For each of 11 point defects in crystals that contain silicon, the change in volume per atom and distance to the site's neighbours were calculated using MACE-MPA-0 as implemented in MACE, and the results are collected in the following table.

```
crystal	crystal structure	defect	change in volume (%)	mean distance to neighbours (Å)
SiGe	P2_1/m	12.5% Ga, −1.2% biaxial strain in the (001) plane	0.66	2.41
CaSi	Cmcm	6.25% Ga	0.76	2.55
HfSiO4	I4_1/amd	Bi-doped, cell of 36 atoms	2.83	2.33
Si2Ge3Sn	P3m1	B-doped, cell of 36 atoms	-2.08	2.19
Ta2Si3C5	R3m	As-doped, cell of 30 atoms	3.47	2.35
Ni3PdSi4	Pm	6.25% In	2.25	2.63
Ta2W2Si7Ge	Cm	3.57% As	0.50	2.70
Cu2HgSiTe4	I-42m	Cd-doped, cell of 32 atoms	2.32	2.85
HfSiC2	R3m	14.3% In	2.79	2.42
SiGe7	P3m1	3.57% Ga	-0.02	2.45
CoSi2	I4/mmm	Ge-doped, +1% biaxial strain in the (001) plane, cell of 24 atoms	0.85	2.36
```

For the crystals considered here, knowing the distance to the site's neighbours gives little indication of the change in volume per atom. Across the table, the distance to the site's neighbours is largest for Cd-doped Cu2HgSiTe4 (2.85 Å) and smallest for B-doped Si2Ge3Sn (2.19 Å).